The lattice parameter a, Fermi velocity and density of states near the Fermi level of crystals with the rock-salt structure

The table below lists the lattice parameter a, Fermi velocity and density of states near the Fermi level of 9 crystals with the rock-salt structure, calculated with LDA in GPAW. The column with the mean atomic mass is derived from the formula and not from any calculation.

<table>
<tr><th>crystal</th><th>a (Å)</th><th>mean Fermi velocity (×10⁵ m/s)</th><th>DOS within 0.2 eV of the Fermi level (states/eV per atom)</th><th>mean atomic mass (u)</th></tr>
<tr><td>GaSb</td><td>5.643</td><td>11.84</td><td>0.54</td><td>95.74</td></tr>
<tr><td>ScS</td><td>5.097</td><td>7.69</td><td>0.49</td><td>38.51</td></tr>
<tr><td>YBi</td><td>6.172</td><td>7.69</td><td>0.15</td><td>148.94</td></tr>
<tr><td>HgSe</td><td>5.618</td><td>7.22</td><td>0.48</td><td>139.78</td></tr>
<tr><td>NbP</td><td>4.989</td><td>6.82</td><td>0.72</td><td>61.94</td></tr>
<tr><td>ScBi</td><td>5.871</td><td>6.47</td><td>0.20</td><td>126.97</td></tr>
<tr><td>LaSb</td><td>6.398</td><td>5.08</td><td>0.16</td><td>130.34</td></tr>
<tr><td>YZn</td><td>5.747</td><td>3.29</td><td>1.11</td><td>77.14</td></tr>
<tr><td>CuF</td><td>4.405</td><td>1.67</td><td>0.97</td><td>41.27</td></tr>
</table>

The highest density of states near the Fermi level in the table belongs to YZn (1.11 states/eV per atom), the lowest to YBi (0.15 states/eV per atom). The table shows a tendency for the mean atomic mass to be lower in crystals whose density of states near the Fermi level is higher. One counterexample is YZn, whose density of states near the Fermi level of 1.11 states/eV per atom is higher than that of ScS (0.49 states/eV per atom). Its mean atomic mass of 77.14 u is nevertheless higher than the 38.51 u found for ScS.